We ran PBEsol calculations in GPAW on 6 boron interstitials, and what you see in the table are the resulting defect formation energy and density of states near the Fermi level.

```
crystal   crystal structure                            defect  defect formation energy (eV)  DOS within 0.4 eV of the Fermi level (states/eV per atom)
MoB4                   Immm  B interstitial, cell of 26 atoms                           2.8                                                       0.16
Hf2GaSb3              P-4m2  B interstitial, cell of 25 atoms                           1.3                                                       0.36
Ge                    Pm-3m  B interstitial, cell of 33 atoms                           1.8                                                       0.44
Ti2AlCu              P4/mmm  B interstitial, cell of 33 atoms                           0.3                                                       0.96
WSiGe                  I4mm  B interstitial, cell of 28 atoms                           3.4                                                       0.23
CaIr2           cubic Laves  B interstitial, cell of 25 atoms                           1.4                                                       0.74
```

The defect formation energy spans from 0.3 eV for the B interstitial in Ti2AlCu up to 3.4 eV for the B interstitial in WSiGe. Now compare density of states near the Fermi level with defect formation energy: crystals with a higher density of states near the Fermi level mostly have a lower defect formation energy. Not every crystal fits, though. The B interstitial in Ge has a density of states near the Fermi level of 0.44 states/eV per atom against 0.36 states/eV per atom for the B interstitial in Hf2GaSb3, but its defect formation energy, at 1.8 eV, is higher than the 1.3 eV of the B interstitial in Hf2GaSb3.

The defects are neutral, and their energies are for atoms exchanged with the pure elements.